**Computed effective electron mass, effective hole mass and minimum direct gap of selected sheets that contain sulfur**

This table gives calculated values of the effective electron mass, effective hole mass and minimum direct gap for 6 sheets that contain sulfur. All calculations were carried out with r2SCAN in GPAW. Before these calculations, all structures were relaxed using r2SCAN+D3(BJ).

```
crystal	form	electron mass (mₑ)	hole mass (mₑ)	minimum direct gap (eV)
Sn4TeSe4S3	single layer	0.320	0.440	1.1
Mo2SeS3	2 layers	0.480	1.135	1.4
PtSnS4	2 layers	0.496	0.450	1.6
WSeS	4 layers	0.568	0.683	1.8
Ga2In2Se3S	single layer	0.178	3.659	2.3
HfS2	single layer	0.451	0.266	2.4
```

In this table there is no clear relation between the effective electron mass and the effective hole mass. Ga2In2Se3S has the largest effective hole mass in the table, at 3.659 mₑ, whereas the smallest effective hole mass belongs to HfS2, at 0.266 mₑ.